### Crystals of space group Imm2: volume per atom and density

For 15 crystals of space group Imm2, we calculate the volume per atom and density with PBE, running the calculations in the unnamed code, and collect the results in the table below. We take the mean atomic mass straight from each formula rather than from the calculations.

```
crystal   volume per atom (Å³)  density (g/cm³)  mean atomic mass (u)
YbH3                      8.21             8.91                 44.02
B                         9.04             1.99                 10.81
LiF                      10.91             1.97                 12.97
AlGa2N3                  11.39             5.07                 34.74
Pt9Rh7                   14.90            17.24                154.76
Be3Se2S                  16.35             3.67                 36.17
Be3Te2S                  19.71             4.41                 52.38
Mg8H                     20.91             1.73                 21.72
BeCd2S3                  21.57             4.24                 55.00
Cd3SeS2                  27.25             4.88                 80.05
Cd2S5                    29.14             3.13                 55.02
Ga3Bi2As                 29.98             6.48                117.01
TaBi                     33.71             9.60                194.96
NaI                      34.78             3.58                 74.95
KI                       46.27             2.98                 83.00
```

Where the volume per atom is larger, the mean atomic mass tends to be higher too. With a volume per atom of 29.14 Å³, Cd2S5 outranks Pt9Rh7 at 14.90 Å³. Its mean atomic mass, however, comes out lower: 55.02 u for Cd2S5 against 154.76 u for Pt9Rh7. A further counterexample comes from Mg8H and YbH3. Mg8H carries the larger volume per atom (20.91 Å³ against 8.21 Å³), and still its mean atomic mass comes out lower, at 21.72 u compared with 44.02 u for YbH3. KI has the largest volume per atom in the table, 46.27 Å³, while YbH3 has the smallest, 8.21 Å³.